## Crystals that contain osmium compared by mean nearest-neighbour distance and density

Using MACE and the MACE-MPA-0 method, we computed the mean nearest-neighbour distance and density for 14 crystals that contain osmium, and the table gathers them in one place. Only the mean atomic mass does not come from the calculations, since it is determined by the formula.

| crystal | structure | mean atomic mass (u) | mean nearest-neighbour distance (Å) | density (g/cm³) |
|---|---|---|---|---|
| HfOs2 | P6_3/mmc | 186.32 | 2.7114 | 18.430 |
| ZrOs | CsCl type | 140.73 | 2.8488 | 13.130 |
| OsTeSe | Pmn2_1 | 132.27 | 2.5335 | 10.393 |
| TiOs | CsCl type | 119.05 | 2.6769 | 13.387 |
| OsAs2 | Pnnm | 113.36 | 2.4498 | 10.954 |
| Hg2Os2O7 | Fd-3m | 81.24 | 2.0356 | 10.578 |
| OsB2 | Pmmn | 70.62 | 1.9027 | 13.066 |
| BaSrOsO4 | I4mm | 68.45 | 2.1789 | 7.687 |
| NbOsO4 | Cmmm | 57.86 | 2.0255 | 8.254 |
| Sr2CdOsO6 | Fm-3m | 57.39 | 2.1627 | 6.625 |
| LiOsSn2O6 | Fm-3m | 53.06 | 2.1039 | 6.998 |
| Ca2GaOsO6 | Fm-3m | 43.61 | 2.1131 | 6.062 |
| NaCa2OsO6 | Fm-3m | 38.94 | 2.1032 | 4.957 |
| Li2FeOsN6 | R-3 | 34.40 | 1.9203 | 5.821 |

As a rule of thumb, the mean nearest-neighbour distance follows the mean atomic mass here. A crystal whose mean atomic mass is higher mostly has a mean nearest-neighbour distance that is larger. One exception is OsB2. Its mean atomic mass of 70.62 u is higher than the 43.61 u of Ca2GaOsO6, but its mean nearest-neighbour distance, at 1.9027 Å, is smaller than that of Ca2GaOsO6, at 2.1131 Å. No crystal here exceeds ZrOs in mean nearest-neighbour distance, which reaches 2.8488 Å, and none falls below OsB2, at 1.9027 Å.